### Table: density and volume per atom of crystals of the Cu3Au type

Below: density and volume per atom for 10 crystals of the Cu3Au type, as calculated with PET-OMAD-S in UPET. Mean atomic mass was not a result of the runs. It was worked out from each formula.

\begin{tabular}{lrrr}
\hline
crystal & density (g/cm³) & volume per atom (Å³) & mean atomic mass (u) \\
\hline
Rh3Ru & 12.7 & 13.44 & 102.5 \\
Rh3Sb & 12.0 & 14.94 & 107.6 \\
YGa3 & 6.6 & 18.64 & 74.5 \\
CaLa3 & 5.3 & 35.75 & 114.2 \\
Ta3Rh & 16.0 & 16.71 & 161.4 \\
CaPb3 & 9.6 & 28.75 & 165.4 \\
LuPd3 & 12.6 & 16.28 & 123.6 \\
GaPt3 & 18.5 & 14.69 & 163.7 \\
Sc3Sn & 4.8 & 21.84 & 63.4 \\
V3Au & 10.4 & 13.92 & 87.4 \\
\hline
\end{tabular}

The table showed a tendency for the volume per atom to be smaller in crystals whose density was higher. Against this tendency, the volume per atom of Ta3Rh (16.71 Å³) was larger than that of V3Au (13.92 Å³), even though Ta3Rh had the higher density (16.0 g/cm³ against 10.4 g/cm³).

Density is mean atomic mass divided by volume per atom. For Ta3Rh the volume per atom was larger than for V3Au, but the mean atomic mass was also larger, 161.4 u against 87.4 u. The heavier atoms made Ta3Rh the denser crystal. GaPt3 and Rh3Ru also went against the trend. GaPt3 had the higher density of the two (18.5 g/cm³ against 12.7 g/cm³), but its volume per atom was larger, at 14.69 Å³ against 13.44 Å³ for Rh3Ru. Why GaPt3 was denser than Rh3Ru despite more volume per atom: its atoms were heavier on average (163.7 u against 102.5 u). With density equal to mean atomic mass over volume per atom, this was the full explanation.